Mean nearest-neighbour distance and surface energy of films with (11-20) faces

The mean nearest-neighbour distance and surface energy were calculated for 15 films with (11-20) faces. The method is PET-MAD-S 1.6. The program is UPET.

```
crystal             crystal structure    film  mean nearest-neighbour distance (Å)  surface energy (J/m²)
KNaI2(11-20)                     R-3m   7.1 Å                               3.2197                  0.217
TlBiTeSe(11-20)                   R3m   4.4 Å                               2.8361                  0.237
Mg3HgTe3S(11-20)                 P3m1  11.1 Å                               2.6358                  0.253
AgSnSe2(11-20)                   R-3m   6.1 Å                               2.6845                  0.342
ZnSe(11-20)                  wurtzite   6.0 Å                               2.3941                  0.426
HgSnPN(11-20)                    P3m1   3.9 Å                               2.1030                  0.460
InAg(11-20)                      P3m1   6.5 Å                               2.7932                  0.516
Ga3SbP2(11-20)                   P3m1   8.0 Å                               2.3889                  0.621
Si3Ge3Sn2C2(11-20)                R3m   5.6 Å                               2.1379                  0.701
Al2AsP(11-20)                    P3m1   7.9 Å                               2.3538                  0.812
InGaZnO4(11-20)                   R3m   8.3 Å                               1.9402                  1.257
InAlN2(11-20)                    P3m1  10.0 Å                               1.9170                  1.510
WN(11-20)                    wurtzite   4.3 Å                               1.9506                  1.599
HfTiN2(11-20)                   P-6m2   7.5 Å                               2.0820                  2.798
Ti2CN(11-20)                     R-3m   9.0 Å                               2.0463                  3.541
```

The largest value of the surface energy is 3.541 J/m², for Ti2CN(11-20). The smallest is 0.217 J/m², for KNaI2(11-20). The mean nearest-neighbour distance and the surface energy tend to move in opposite directions. A larger mean nearest-neighbour distance mostly goes with a lower surface energy. HfTiN2(11-20) is an exception. Its mean nearest-neighbour distance is larger than that of InGaZnO4(11-20) (2.0820 Å against 1.9402 Å). But its surface energy is higher: 2.798 J/m² against 1.257 J/m². Mean surface energy of the 5 crystals that contain nitrogen: 1.982 J/m². Mean surface energy of the others: 0.538 J/m². The mean nearest-neighbour distance of HgSnPN(11-20) is 2.1030 Å, that of HfTiN2(11-20) is 2.0820 Å. These are almost equal. The surface energy, however, is 0.460 J/m² for HgSnPN(11-20) and 2.798 J/m² for HfTiN2(11-20).